Computed surface energy, electron affinity, band gap and ionisation energy of films with (010) faces that contain phosphorus

The table below lists the surface energy, electron affinity, band gap and ionisation energy of 20 films with (010) faces that contain phosphorus, calculated with r2SCAN in VASP 6.6.1.

```
crystal,crystal structure,film,surface energy (J/m²),electron affinity (eV),band gap (eV),ionisation energy (eV)
Ba3P4(010),Fdd2,18.3 Å,0.519,2.3,0.619,2.87
SrCaZn4P4(010),C2/m,6.0 Å,0.834,3.1,1.101,4.21
Al2Ga2AsP3(010),Cm,3.9 Å,0.732,3.6,2.327,5.98
Al3AsPN(010),Imm2,5.5 Å,1.024,4.6,0.243,4.81
AlGa2As2P(010),Imm2,11.9 Å,0.703,4.2,1.252,5.43
AlGa3PN3(010),Cm,8.3 Å,0.913,3.6,1.624,5.25
GaIn2AsP2(010),Imm2,12.3 Å,0.748,3.9,1.266,5.17
Al5SbAs3P(010),Cm,8.1 Å,0.803,4.1,1.488,5.59
AlIn2AsP2(010),Cm,8.2 Å,0.728,3.8,1.715,5.52
Al2In3As3P2(010),Cm,8.3 Å,0.716,3.9,1.642,5.53
Al2GaAsP2(010),Imm2,9.8 Å,0.944,4.5,1.194,5.66
Al4As3P(010),Cm,6.0 Å,0.870,4.4,1.432,5.79
AlGa3As2P2(010),Cm,3.9 Å,0.664,3.6,2.122,5.76
Al3AsP2(010),Imm2,5.9 Å,1.089,5.0,0.500,5.53
AlGaAsP(010),Cm,5.9 Å,0.928,4.9,0.699,5.63
B4PN3(010),Cm,4.1 Å,1.543,5.6,0.465,6.04
AlGaIn2P4(010),Cm,6.1 Å,0.871,4.7,0.896,5.63
In4AsP3(010),Cm,6.3 Å,0.650,4.1,1.492,5.62
Na3PN2O6(010),Imm2,10.5 Å,0.253,2.8,2.805,5.60
AlGaInP3(010),Cm,5.9 Å,0.927,4.8,0.909,5.70
```

The largest band gap in the table belonged to Na3PN2O6(010), at 2.805 eV, and the smallest to Al3AsPN(010), at 0.243 eV. Crystals with a higher surface energy generally had a smaller band gap. Against the tendency, AlGa3PN3(010) shows a higher surface energy than Ba3P4(010) (0.913 J/m² vs. 0.519 J/m²), while its band gap is larger (1.624 eV vs. 0.619 eV).